Listed below are the density and mean nearest-neighbour distance of 17 crystals of space group R-3m, as calculated with PET-OMAD-S in UPET. It should be kept in mind that the mean atomic mass follows from the formula and is not a calculated result.

| crystal | density (g/cm³) | mean nearest-neighbour distance (Å) | mean atomic mass (u) |
|---|---|---|---|
| Ca2AsCl | 3.085 | 2.90 | 47.63 |
| Y | 4.743 | 3.48 | 88.91 |
| KLaTe2 | 4.767 | 3.28 | 108.30 |
| NaCoO2 | 5.086 | 2.02 | 28.48 |
| GaAs | 5.211 | 2.46 | 72.32 |
| RbLaO2 | 5.542 | 2.59 | 64.09 |
| ZrV2B6 | 5.571 | 1.94 | 28.66 |
| NaRhO2 | 6.100 | 2.14 | 39.47 |
| Nb2AlC | 6.444 | 2.35 | 56.20 |
| AlAgTe2 | 6.794 | 2.85 | 97.51 |
| YTlTe2 | 6.923 | 3.14 | 137.12 |
| In2PN | 6.986 | 2.48 | 68.66 |
| MgHf2B6 | 8.516 | 2.02 | 49.57 |
| Al2Cu5Pt | 9.437 | 2.47 | 70.85 |
| SrPb3 | 9.620 | 3.39 | 177.30 |
| Ta2NbB6 | 10.588 | 2.00 | 57.74 |
| Ag | 10.772 | 2.86 | 107.87 |

The largest mean nearest-neighbour distance in the table is found for Y (3.48 Å), and the smallest mean nearest-neighbour distance for ZrV2B6 (1.94 Å). Crystals with a larger mean nearest-neighbour distance tend to have a higher mean atomic mass as well.

An exception to this tendency is provided by Ca2AsCl and GaAs: Ca2AsCl has the larger mean nearest-neighbour distance of the two (2.90 Å against 2.46 Å), yet its mean atomic mass (47.63 u) is lower than that of GaAs (72.32 u). Y and YTlTe2 likewise run counter to the trend, since for Y a larger mean nearest-neighbour distance (3.48 Å versus 3.14 Å) is accompanied by a lower mean atomic mass (88.91 u versus 137.12 u). Nearly matching mean nearest-neighbour distances (2.90 Å and 2.86 Å) are found for Ca2AsCl and Ag, yet their mean atomic masses of 47.63 u and 107.87 u are clearly distinct.